Computed band gaps for crystals of space group R3

Calculated values, r2SCAN in the unnamed code: band gaps for 9 crystals of space group R3, one row per crystal. Mean atomic masses follow from the formulas alone.

```
crystal        mean atomic mass (u)  band gap (eV)
NaLiNbSbO6                     34.1           3.44
AlGa2N3                        34.7           3.10
GdGa3O6                        46.2           3.47
Cd2SiSnO6                      46.8           2.32
Sr2Al3Ge3PbH3                  57.0           0.76
TaWMoN3                        83.8           0.00
TaWMoP3                        92.3           0.00
TaWMoAs3                      114.3           0.00
Pt4Bi7Sb                      197.1           0.00
```

Crystals with a larger band gap mostly have a lower mean atomic mass, though not in every case. I note GdGa3O6 as an exception. Against NaLiNbSbO6, it has the larger band gap (3.47 eV against 3.44 eV), while its mean atomic mass is higher (46.2 u against 34.1 u). Averaged over the 3 crystals that contain oxygen, the band gap is 3.08 eV. For the rest it is 0.64 eV.